**Table of maximum shift of a host atom and defect formation energy for point defects in crystals that contain oxygen**

For 8 point defects in crystals that contain oxygen, I calculated the maximum shift of a host atom and defect formation energy with MACE-MPA-0 in MACE 0.3.16. The results are in the table below.

```
crystal    crystal structure                                                                       defect  max. shift of a host atom (Å)  defect formation energy (eV)
AlGaCu2O4              P-3m1       Cu vacancy, −1.2% biaxial strain in the (0001) plane, cell of 31 atoms                            0.0                         0.707
Zn5CdO6                 P3m1                                    O vacancy (site 6 of 6), cell of 35 atoms                            0.4                         4.346
TiO2                I4_1/amd                                                 Ti vacancy, cell of 29 atoms                            0.3                         4.497
AlCuO2              P6_3/mmc                                          Al-on-Cu antisite, cell of 32 atoms                            0.0                        -0.827
ZrO2                  Pca2_1                                             H interstitial, cell of 25 atoms                            0.2                         0.377
InGaZnO4                 R3m  In interstitial, +0.8% biaxial strain in the (0001) plane, cell of 29 atoms                            2.6                         4.805
Al3InO6                   Cm                            In-on-Al antisite (site 2 of 3), cell of 30 atoms                            0.4                         3.670
SiGe2SnO8               C2/m                                          Sn-on-Ge antisite, cell of 36 atoms                            0.1                         0.292
```

The defect formation energy and the maximum shift of a host atom tend to rise together: crystals with a higher defect formation energy mostly show a larger maximum shift of a host atom. An exception can be seen in the Cu vacancy in AlGaCu2O4, whose defect formation energy (0.707 eV) is higher than that of the Sn-on-Ge antisite in SiGe2SnO8 (0.292 eV), while its maximum shift of a host atom (0.0 Å) is smaller than that of the Sn-on-Ge antisite in SiGe2SnO8 (0.1 Å). At 4.805 eV, the defect formation energy of the In interstitial in InGaZnO4 is the highest in the table. That of the Al-on-Cu antisite in AlCuO2, at -0.827 eV, is the lowest. For clarity, the defects carry no charge, and the energies assume that atoms are exchanged with the pure elements.